### Computed density and minimum direct gap of crystals that contain niobium

The following 13 crystals that contain niobium were calculated with PBEsol in the unnamed code, and the table reports their density and minimum direct gap.

```
crystal	structure	density (g/cm³)	minimum direct gap (eV)
NbBiO4	P-1	7.5	2.564
NbSn2BiO6	Amm2	6.4	2.221
Ba2YNbO6	Fm-3m	6.2	3.049
NbSbO4	Cmmm	5.8	0.462
NbSbO4	Pna2_1	5.7	2.716
Nb6PbO16	Amm2	5.7	2.309
CsNbO3	P4mm	5.2	2.624
K2NbSbO6	Pmm2	5.1	1.597
Cs2NbCuSe4	Fddd	4.7	2.036
Li2NbVO6	P4/m	4.1	0.998
Rb4NbGaF12	P-3m1	3.8	3.410
K2NbVO6	Pm	3.8	1.824
Na3NbO8	I-42m	3.2	2.753
```

No clear relation between the minimum direct gap and the density is apparent in this table. The density is highest for NbBiO4 and lowest for Na3NbO8, with values of 7.5 g/cm³ and 3.2 g/cm³ respectively. NbSbO4 (Pna2_1) and Na3NbO8 have nearly the same minimum direct gap (2.716 eV and 2.753 eV) but clearly different densities (5.7 g/cm³ and 3.2 g/cm³).